### Values of formation energy, shear modulus and elastic constant C13 for crystals that contain sulfur

The formation energy, shear modulus and elastic constant C13 shown here for 9 crystals that contain sulfur come from LDA calculations run in SIESTA.

| crystal | formation energy (eV/atom) | shear modulus (GPa) | C13 (GPa) |
|---|---|---|---|
| Hf2SeS3 (P3m1) | -1.708 | 32.72 | 11.87 |
| BaLi2S2 (P-3m1) | -1.865 | 28.55 | 30.20 |
| ZnHgS2 (P6_3mc) | -0.512 | 21.49 | 52.29 |
| Ge2SeS (R-3m) | -0.348 | 52.72 | 49.93 |
| GeSnSe2S2 (P3m1) | -0.374 | 23.22 | 33.83 |
| PtSn2S6 (P-3m1) | -0.535 | 30.18 | 31.42 |
| Pb3SeS2 (P-3m1) | -0.669 | 34.56 | 49.00 |
| GaS (R-3m) | -0.752 | 23.96 | 12.38 |
| Nb3ReS8 (R3m) | -1.284 | 44.11 | 14.84 |

The formation energy and the elastic constant C13 mostly move together, so a higher formation energy usually means a higher elastic constant C13. Compare GaS with BaLi2S2. Although the formation energy of GaS is higher (-0.752 eV/atom against -1.865 eV/atom), its elastic constant C13 is lower, at 12.38 GPa against 30.20 GPa. ZnHgS2 comes out on top for elastic constant C13 with 52.29 GPa, while Hf2SeS3 sits at the bottom with 11.87 GPa.